For this exercise we calculated the defect formation energy, maximum shift of a host atom and outward shift of the neighbours of 12 point defects in crystals that contain tellurium with PET-MAD-S 1.6, using UPET 0.3.1, and collected the results in the table.

```
crystal,crystal structure,defect,defect formation energy (eV),max. shift of a host atom (Å),mean outward shift of neighbours (Å)
TaTeF2,P4/mmm,"F vacancy, cell of 31 atoms",3.75,0.80,-0.799
Hg4TeS3,P-43m,"Te vacancy, cell of 31 atoms",1.54,0.90,-0.562
Zn5TeSe3S,Imm2,"Zn vacancy (site 2 of 5), cell of 29 atoms",2.61,0.57,-0.227
Pt2SnTe6,P-3m1,"Pt-on-Te antisite (site 2 of 3), cell of 36 atoms",1.03,0.33,-0.181
Cd2TeSe,C222,"Cd-on-Te antisite, −3.6% biaxial strain in the (110) plane, cell of 32 atoms",2.68,0.94,-0.176
Bi5SbTe8Se,–,"Bi-on-Te antisite (site 2 of 8), sheet, cell of 30 atoms",0.66,0.17,-0.110
ZnCdTe2,R3m,"Zn vacancy, cell of 27 atoms",2.35,0.27,-0.089
K2Ag2TeSe,P4mm,"K vacancy (next to 4 Ag, 4 Se and 1 Te), cell of 23 atoms",2.39,0.16,-0.050
Zn5HgTe6,P3m1,"Zn-on-Te antisite (site 3 of 6), cell of 36 atoms",3.53,0.04,-0.022
Pb4TeSe3,Cmmm,"Se-on-Pb antisite (next to 4 Se and 2 Te), cell of 32 atoms",2.12,0.31,0.091
GeSb2Te4,–,"Sb-on-Ge antisite, sheet, cell of 28 atoms",-0.05,0.12,0.113
Zn2TeSe,R3m,"Te-on-Se antisite, +0.5% biaxial strain in the (0001) plane, cell of 28 atoms",0.48,0.15,0.128
```

No crystal in the table exceeds the Te-on-Se antisite in Zn2TeSe in outward shift of the neighbours (0.128 Å), and none falls below the F vacancy in TaTeF2 (−0.799 Å). In most cases, the crystal with the larger maximum shift of a host atom has the smaller outward shift of the neighbours. A counterexample is found in the Cd-on-Te antisite in Cd2TeSe and the F vacancy in TaTeF2: 0.94 Å against 0.80 Å in maximum shift of a host atom, so the Cd-on-Te antisite in Cd2TeSe has the larger maximum shift of a host atom, but −0.176 Å against −0.799 Å in outward shift of the neighbours, so its outward shift of the neighbours is larger. We treat the defects as neutral, and the defect energies are given for exchange of atoms with the pure elements.